Crystals that contain phosphorus: density, maximum zone-centre phonon frequency without LO shift, band gap and volume per atom

Calculations with HSE06, carried out in the unnamed code, yielded the density, maximum zone-centre phonon frequency without LO shift, band gap and volume per atom of the 15 crystals that contain phosphorus shown in the table.

```
crystal             density (g/cm³)  max. phonon at Γ, no LO shift (cm⁻¹)  band gap (eV)  volume per atom (Å³)
SiPbP2 (I-42d)                5.498                                   505            0.3                 22.44
SiSnPb2P4 (I-4)               5.728                                   476            0.4                 24.83
Ga3CuP2Te2 (P-4m2)            5.154                                   353            1.1                 23.75
Ta6As5P (P-62m)              12.193                                   362            0.0                 16.92
Ga3CuP2Se2 (P-4m2)            4.812                                   377            1.5                 21.25
Al2In2P3N (Pmm2)              4.078                                   649            0.8                 19.88
InP (wurtzite)                4.712                                   336            1.4                 25.69
MoP2 (Cmc2_1)                 6.072                                   559            0.0                 14.39
MgP2O6 (C2/m)                 2.946                                  1304            7.2                 11.41
MgGeP2 (I-42d)                2.994                                   393            2.1                 22.03
Cu3P (ReO3 type)              4.304                                   419            1.4                 21.38
GePbP2 (I-42d)                5.962                                   388            0.3                 23.80
BP (wurtzite)                 2.997                                   839            1.7                 11.57
TiGeP2O (Cc)                  3.150                                   771            1.4                 20.92
BP (zinc blende)              2.998                                   842            1.9                 11.57
```

With 1304 cm⁻¹, the maximum zone-centre phonon frequency without LO shift of MgP2O6 is the highest in the table. That of InP, 336 cm⁻¹, is the lowest. As a rule, crystals whose volume per atom is larger have a lower maximum zone-centre phonon frequency without LO shift.

An exception is formed by SiPbP2 and Ta6As5P: SiPbP2 has the larger volume per atom (22.44 Å³ against 16.92 Å³), yet its maximum zone-centre phonon frequency without LO shift is higher (505 cm⁻¹ against 362 cm⁻¹). For the 3 crystals that contain copper, the mean maximum zone-centre phonon frequency without LO shift amounts to 383 cm⁻¹. For all others it is 619 cm⁻¹.